Table of lattice parameter c and mean nearest-neighbour distance for crystals with the wurtzite structure

The values in the following table are lattice parameter c and mean nearest-neighbour distance for 8 crystals with the wurtzite structure, all computed with PBE+D3 in CP2K 2026.2.

```
crystal  c (Å)  mean nearest-neighbour distance (Å)
BN       4.215                               1.5638
AlN      4.991                               1.8915
BP       5.279                               1.9531
GaN      5.243                               1.9655
InN      5.787                               2.1816
ZnSe     6.588                               2.4583
CdSe     7.094                               2.6558
GeSn     7.219                               2.6874
```

Broadly, a larger mean nearest-neighbour distance comes with a larger lattice parameter c in this table, although the pattern is not strict. For GaN and BP the order is different: GaN has the larger mean nearest-neighbour distance (1.9655 Å versus 1.9531 Å), while its lattice parameter c (5.243 Å) is smaller than that of BP (5.279 Å). Of all entries, GeSn shows the largest mean nearest-neighbour distance (2.6874 Å) and BN the smallest (1.5638 Å). Down the group the mean nearest-neighbour distance increases step by step: BN 1.5638 Å, AlN 1.8915 Å, GaN 1.9655 Å, InN 2.1816 Å.